What follows is a table of shear modulus and volume per atom for 10 crystals of space group Pm, computed with UPET 0.3.1 at the PET-OMat-S+D3(BJ) level.

```
crystal	shear modulus (GPa)	volume per atom (Å³)
SiSnSe2S2	19	22.25
ScAlGa2N4	80	11.91
AlInTeSe	15	29.55
Mg2PbI3Br3	8	32.62
Bi4Sb4Te5SeS6	14	28.24
BiSb3Te4Se2	18	30.61
TaNbAs2O10	70	11.69
Mg4Pb2I11Br	8	35.26
HfPtSe2S2	24	21.13
Mn2Cd4Te3Se3	12	30.10
```

The volume per atom ranges from 11.69 Å³ for TaNbAs2O10 up to 35.26 Å³ for Mg4Pb2I11Br. In general, the volume per atom runs against the shear modulus: where the shear modulus is higher, the volume per atom is usually smaller. Set against Bi4Sb4Te5SeS6, BiSb3Te4Se2 breaks the pattern: with 18 GPa its shear modulus is higher than the 14 GPa of Bi4Sb4Te5SeS6, but with 30.61 Å³ its volume per atom is larger than the 28.24 Å³ of Bi4Sb4Te5SeS6.